Formation energy, volume per atom and product of resistivity and mean free path of crystals of three elements

Calculations with rev-vdW-DF2 in VASP were carried out for 9 crystals of three elements, and the resulting formation energy, volume per atom and product of resistivity and mean free path are tabulated below.

```
crystal      structure  formation energy (eV/atom)  volume per atom (Å³)  resistivity × mean free path (×10⁻¹⁶ Ω m²)
ZnNiSb    half-Heusler                       -0.22                17.314                                        10.0
InNiSb    half-Heusler                       -0.15                20.413                                        13.5
NaMg2As2          R-3m                       -0.38                23.350                                        27.5
TiPdTe4          P-3m1                       -0.48                26.183                                        31.2
NaSn2As2          R-3m                       -0.26                26.150                                        32.1
ZrPdTe4          P-3m1                       -0.58                27.524                                        34.6
NaAl2As2          R-3m                       -0.28                22.389                                        35.3
HfPdTe4          P-3m1                       -0.54                27.628                                        38.1
ZrMoTe4          P-6m2                       -0.47                27.532                                        45.2
```

A product of resistivity and mean free path of 45.2 ×10⁻¹⁶ Ω m² is calculated for ZrMoTe4, the largest value in the table. The smallest, 10.0 ×10⁻¹⁶ Ω m², belongs to ZnNiSb. Crystals with a larger volume per atom tend to have a larger product of resistivity and mean free path as well. This does not hold for TiPdTe4 and NaAl2As2. The volume per atom of TiPdTe4 is larger, 26.183 Å³ against 22.389 Å³, while its product of resistivity and mean free path is smaller, 31.2 ×10⁻¹⁶ Ω m² against 35.3 ×10⁻¹⁶ Ω m².